Computed volume per atom, elastic constant C11 and elastic constant C12 for crystals that contain antimony

I calculated the volume per atom, elastic constant C11 and elastic constant C12 of 18 crystals that contain antimony with SevenNet-0 in SevenNet, and the table below lists the results.

```
crystal,structure,volume per atom (Å³),C11 (GPa),C12 (GPa)
Na2NbSbO6,Fm-3m,12.7,363.9,70
BaTaSbO6,P312,16.3,179.2,88
MgZrNi2Sb2,R3m,19.2,145.7,82
Mn3Ni2PtSb3,P3m1,18.3,133.8,90
AlGaSbP,P3m1,24.6,87.5,45
AuSb2,fluorite,27.1,85.1,68
CaYSbS,P4/mmm,27.6,83.3,53
Ga3SbAs2,P3m1,25.7,75.8,34
CdSiSbN,P3m1,21.0,74.5,43
Ga2SbAs,P-4m2,26.7,70.5,26
AlIn2SbAs2,P3m1,29.6,68.6,34
AlInSbN,R3m,22.0,65.3,51
In5Sb2P3,I-4m2,30.3,63.2,29
Pt2Sb3,P6_3/mmc,22.9,62.3,137
GaIn3Sb2As2,P3m1,31.4,52.1,29
Mg2Sb,antifluorite,27.2,48.3,30
Cd2SbBr,P3m1,36.2,44.0,35
K4NaCuSb2,R-3m,34.4,27.5,16
```

As a rough rule, a higher elastic constant C11 comes with a smaller volume per atom in these crystals. CaYSbS and Pt2Sb3 do not fit the trend: elastic constant C11 83.3 GPa against 62.3 GPa, yet volume per atom 27.6 Å³ against 22.9 Å³, so the volume per atom of CaYSbS is larger.